## Formation energy, Young's modulus, elastic constant C44 and density in a set of crystals that contain yttrium

For 12 crystals that contain yttrium, the formation energy, Young's modulus, elastic constant C44 and density were calculated with PET-OMat-S, using UPET, and the results are collected in the following table.

| crystal | structure | formation energy (eV/atom) | Young's modulus (GPa) | C44 (GPa) | density (g/cm³) |
|---|---|---|---|---|---|
| YSc4InN6 | P4mm | -1.528 | 289.28 | 125 | 5.2 |
| Y3Sc3AlN7 | R3m | -1.688 | 279.71 | 116 | 5.0 |
| YIn4N5 | I4/mmm | -0.150 | 235.29 | 114 | 7.6 |
| YScIr4 | F-43m | -0.777 | 230.47 | 107 | 14.2 |
| LaYGa4Rh6 | P6/mmm | -0.782 | 186.14 | 70 | 8.9 |
| Y3Ti3Al2C2 | P4mm | -0.366 | 150.87 | 59 | 4.3 |
| Y5Ga2N7 | R3m | -1.117 | 94.50 | 24 | 4.9 |
| Y3ScHg4 | Im-3m | -0.489 | 71.93 | 36 | 9.3 |
| YHg | CsCl type | -0.525 | 68.97 | 33 | 9.3 |
| Y2MgC2 | P-6m2 | 0.162 | 63.96 | 9 | 4.1 |
| ErYInCd | F-43m | -0.431 | 60.88 | 48 | 7.7 |
| Na3CaYTe4 | P-43m | -1.029 | 17.13 | 6 | 3.4 |

On the whole, the crystals with the higher elastic constant C44 are also those with the higher Young's modulus. An exception is ErYInCd. Its elastic constant C44 of 48 GPa exceeds the 24 GPa of Y5Ga2N7, but its Young's modulus, 60.88 GPa, is lower than that of Y5Ga2N7, 94.50 GPa.

A mean elastic constant C44 of 96 GPa is found for the 4 crystals that contain scandium, compared with 45 GPa for the rest. The elastic constant C44 is highest for YSc4InN6, at 125 GPa, and lowest for Na3CaYTe4, at 6 GPa.